Calculated elastic constant C13, Poisson's ratio, band gap and elastic constant C33 for crystals that contain fluorine

Below are the elastic constant C13, Poisson's ratio, band gap and elastic constant C33 of 8 crystals that contain fluorine. The calculations used PBEsol as implemented in VASP.

\begin{tabular}{lrrrrr}
\hline
crystal & structure & C13 (GPa) & Poisson's ratio & band gap (eV) & C33 (GPa) \\
\hline
MgF2 & rutile & 64.43 & 0.2814 & 6.915 & 201 \\
K2AlF5 & P4/mmm & 15.56 & 0.2715 & 6.581 & 115 \\
ZnCdNF & P3m1 & 53.12 & 0.3928 & 0.000 & 109 \\
NaAgF2 & P4/mmm & 43.86 & 0.3882 & 0.248 & 103 \\
CsCdCO3F & P-6m2 & 44.98 & 0.3569 & 1.400 & 86 \\
SrZnSbF & P4/nmm & 34.97 & 0.4032 & 0.000 & 61 \\
RbClF2 & R-3m & 14.93 & 0.2946 & 3.444 & 53 \\
SrIF & P4/nmm & 13.91 & 0.2068 & 4.314 & 14 \\
\hline
\end{tabular}

Crystals with a larger band gap mostly have a lower Poisson's ratio. The tendency does not hold for MgF2 and SrIF. Although MgF2 has a larger band gap (6.915 eV against 4.314 eV), its Poisson's ratio of 0.2814 is higher than the 0.2068 of SrIF.